### Crystals of space group Im-3m and their calculated formation energy, volume per atom and density

For this numerical experiment the formation energy, volume per atom and density of 11 crystals of space group Im-3m were calculated with SevenNet-0, using SevenNet, and the results are collected in the following table. The column giving the mean atomic mass is determined by the formula of each crystal rather than by the calculations.

| crystal | formation energy (eV/atom) | volume per atom (Å³) | density (g/cm³) | mean atomic mass (u) |
|---|---|---|---|---|
| Mn3Zn4Cu | 0.07 | 13.68 | 7.434 | 61 |
| RbNa3Mg4F12 | -3.18 | 12.80 | 3.111 | 24 |
| Hf4Co7Ge6 | -0.62 | 14.17 | 10.773 | 92 |
| Ti4Co7Ge6 | -0.58 | 13.19 | 7.700 | 61 |
| Nb4Co7Ge6 | -0.40 | 13.46 | 8.854 | 72 |
| MnZn4 | 0.14 | 17.31 | 6.070 | 63 |
| V3Sb7 | -0.06 | 22.44 | 7.440 | 101 |
| LaY3Al4O12 | -3.26 | 10.47 | 5.594 | 35 |
| Ta3In5 | 0.28 | 20.66 | 11.224 | 140 |
| Li4TiNb3 | 0.55 | 14.86 | 4.949 | 44 |
| Zr4Co7Ge6 | -0.62 | 14.49 | 8.180 | 71 |

- Crystals with a higher mean atomic mass tend to have a higher density as well, although the trend is not strict.
- One pair that departs from this trend is V3Sb7 and Nb4Co7Ge6. Although the mean atomic mass of V3Sb7 is higher (101 u compared with 72 u), its density of 7.440 g/cm³ is lower than the 8.854 g/cm³ found for Nb4Co7Ge6.
- Although its atoms are heavier, V3Sb7 is the less dense of the two, because they take up more room: the volume per atom is 22.44 Å³, against 13.46 Å³ for Nb4Co7Ge6. As density is the mean atomic mass divided by the volume per atom, the larger volume accounts for the result.